The table below lists the formation energy and density of states near the Fermi level of 10 crystals of two elements, all calculated with PBE+D3(BJ) in GPAW 26.7.0.

```
crystal	structure	formation energy (eV/atom)	DOS within 0.2 eV of the Fermi level (states/eV per atom)
BiTe	zinc blende	0.3112	0.8
BiTe	P6_3/mmc	0.1831	0.8
BiSe	zinc blende	0.1431	0.7
RhSe2	CdI2 type	-0.3756	0.6
SbSe3	P4/mmm	0.1047	0.6
WP2	I4/mmm	-0.1547	0.6
SnTe2	P6_3mc	-0.1352	0.5
TaS2	CdI2 type	-1.1724	0.5
TaAs2	I4/mmm	-0.3428	0.4
GaTe	P6_3/mmc	-0.3137	0.0
```

BiTe (zinc blende) tops the list for formation energy with 0.3112 eV/atom, while TaS2 comes last with −1.1724 eV/atom. As a rule, formation energy and density of states near the Fermi level rise together in this table. The tendency has exceptions, among them SnTe2 and RhSe2. Although the formation energy of SnTe2 is higher, at −0.1352 eV/atom against −0.3756 eV/atom, its density of states near the Fermi level is lower: 0.5 states/eV per atom against 0.6 states/eV per atom.